## Results: surface energy and mean nearest-neighbour distance of films with (110) faces

In the table, 14 films with (110) faces are listed together with their surface energy and mean nearest-neighbour distance, obtained from SevenNet-0 calculations performed in SevenNet 0.13.0.

\begin{tabular}{lrrrr}
\hline
crystal & crystal structure & film & surface energy (J/m²) & mean nearest-neighbour distance (Å) \\
\hline
CrB(110) & I4\_1/amd & 5.1 Å & 3.1 & 1.9584 \\
Nb(110) & bcc & 11.7 Å & 2.4 & 2.7929 \\
TiMoN(110) & I4\_1md & 7.4 Å & 2.1 & 2.0180 \\
BeNi(110) & CsCl type & 7.3 Å & 2.1 & 2.2211 \\
FeCoNi(110) & I4mm & 3.5 Å & 1.8 & 2.3411 \\
TiNbSi4(110) & F222 & 4.1 Å & 1.5 & 2.5333 \\
AlNiCu2(110) & F-43m & 4.0 Å & 1.5 & 2.4624 \\
ZrHfO4(110) & I4\_1/a & 7.1 Å & 0.9 & 2.0401 \\
Sc2Si2O7(110) & C2/m & 15.4 Å & 0.9 & 1.7214 \\
Al(110) & fcc & 9.9 Å & 0.7 & 2.7801 \\
In3As2P(110) & C222\_1 & 11.4 Å & 0.6 & 2.6249 \\
LiAg(110) & CsCl type & 8.9 Å & 0.5 & 2.7087 \\
Zn2CdS3(110) & Cmc2\_1 & 11.7 Å & 0.4 & 2.3613 \\
K2SiF6(110) & Fm-3m & 11.7 Å & 0.2 & 1.9594 \\
\hline
\end{tabular}

No tendency linking the surface energy to the mean nearest-neighbour distance could be identified from these data.